I calculated the substitution energy and change in volume per atom of 20 point defects in crystals that contain antimony with r2SCAN, using VASP, and collect the results in the table below.

```
crystal      crystal structure                      defect  substitution energy (eV)  change in volume (%)
SrHfSb2                   R-3m  Si-doped, cell of 28 atoms                      1.31                  −1.2
Sb3AsSe3                   R3m  Sn-doped, cell of 28 atoms                      0.29                  −1.1
Al3InSb3As                 R3m  Cd-doped, cell of 32 atoms                      0.47                  −0.5
PdSbS                    P2_13  Sn-doped, cell of 24 atoms                     −0.19                  −0.4
In6SbAs5                  P3m1  Ge-doped, cell of 36 atoms                      1.34                  −0.3
MgSnSb2                    R3m  In-doped, cell of 28 atoms                     −0.21                  −0.1
TiSb2                   I4/mcm  Cd-doped, cell of 24 atoms                      1.18                   0.1
Ti3Sb                    Pm-3n  Sn-doped, cell of 32 atoms                      0.42                   0.2
ScPtSb            half-Heusler  Zr-doped, cell of 48 atoms                      1.29                   0.2
BaZnSbF                 P4/nmm  Li-doped, cell of 32 atoms                     −0.85                   0.2
CdSb2O6                  P-31m  Sn-doped, cell of 27 atoms                      1.87                   0.3
Nb6BiSb                   Pm-3  In-doped, cell of 32 atoms                      1.26                   0.3
AlGa2In2Sb5                R3m  Cd-doped, cell of 40 atoms                      0.63                   0.5
NaCdSb                    Pnma  In-doped, cell of 24 atoms                      0.54                   0.7
Al2GaInSb4                P222  Ti-doped, cell of 32 atoms                     −0.19                   0.8
B5Sb2AsP2                  R3m  Bi-doped, cell of 30 atoms                      1.28                   0.9
AlInSbAs                   R3m  Ge-doped, cell of 28 atoms                      1.60                   0.9
Ga2InBi2Sb                P3m1  Ge-doped, cell of 24 atoms                      0.80                   1.0
Bi2SbSe3                 P-3m1  Pb-doped, cell of 24 atoms                     −1.12                   1.1
AlGa2SbAs2                P3m1  Sn-doped, cell of 24 atoms                      1.53                   3.0
```

The substitution energy ranges from −1.12 eV for Pb-doped Bi2SbSe3 to 1.87 eV for Sn-doped CdSb2O6. In this table I find no clear relation between the change in volume per atom and the substitution energy.